# Calculated mean nearest-neighbour distance and band gap of sheets that contain tin

The table lists mean nearest-neighbour distance and band gap for 10 sheets that contain tin, calculated with rVV10 in the unnamed plane-wave code.

| crystal | form | mean nearest-neighbour distance (Å) | band gap (eV) |
|---|---|---|---|
| SiSnTe | single layer | 2.9557 | 0.0 |
| In2SnTe2Se2 | single layer | 2.9032 | 0.0 |
| VPtSnS6 | single layer | 2.4217 | 0.2 |
| SnBiSbSe4 | 2 layers | 2.9421 | 0.3 |
| CdSnSeS | 3 layers | 2.6410 | 0.5 |
| HfSn3S8 | 3 layers | 2.6016 | 0.6 |
| SnPbTeSe2 | 3 layers | 2.9296 | 0.0 |
| SnSb2Te2Se2 | 2 layers | 2.9793 | 0.0 |
| SnPb3O4 | single layer | 2.2929 | 2.3 |
| GeSnSe2 | 5 layers | 2.6752 | 0.0 |

Averaged over the 4 crystals that contain tellurium, the band gap is 0.0 eV. Over the remaining crystals it is 0.6 eV. A larger mean nearest-neighbour distance tends to go with a smaller band gap. SnBiSbSe4 and GeSnSe2 break the pattern. The mean nearest-neighbour distance of SnBiSbSe4 is larger (2.9421 Å against 2.6752 Å), but its band gap is larger (0.3 eV against 0.0 eV).